Table of volume per atom, density and minimum direct gap for crystals of two elements

Calculated with PBEsol in VASP: volume per atom, density and minimum direct gap for 9 crystals of two elements. Mean atomic mass is not a calculated result. It follows from the formula.

| crystal | structure | volume per atom (Å³) | mean atomic mass (u) | density (g/cm³) | minimum direct gap (eV) |
|---|---|---|---|---|---|
| SnO2 | P1 | 26.912 | 50 | 3.10 | 2.363 |
| NaBr | Cmcm | 27.226 | 51 | 3.14 | 3.648 |
| Cs2Se | P6_3/mmc | 39.654 | 115 | 4.81 | 2.022 |
| TeSe5 | P1 | 25.296 | 87 | 5.72 | 0.252 |
| GeSe | Pnma | 21.670 | 76 | 5.81 | 0.847 |
| GeO2 | Pa-3 | 8.720 | 35 | 6.64 | 1.145 |
| In2O3 | C2/m | 13.226 | 56 | 6.97 | 0.899 |
| TlF | CsCl type | 18.326 | 112 | 10.12 | 1.556 |
| LuN | P6_3/mmc | 15.248 | 94 | 10.29 | 1.045 |

Cs2Se has the largest volume per atom at 39.654 Å³. GeO2 has the smallest volume per atom at 8.720 Å³. Density tends to be lower where volume per atom is larger. Cs2Se and SnO2 go against this: Cs2Se has the larger volume per atom (39.654 Å³ against 26.912 Å³) but the higher density (4.81 g/cm³ against 3.10 g/cm³). Cs2Se has the larger volume per atom but is denser than SnO2, because its atoms are heavier on average (115 u against 50 u).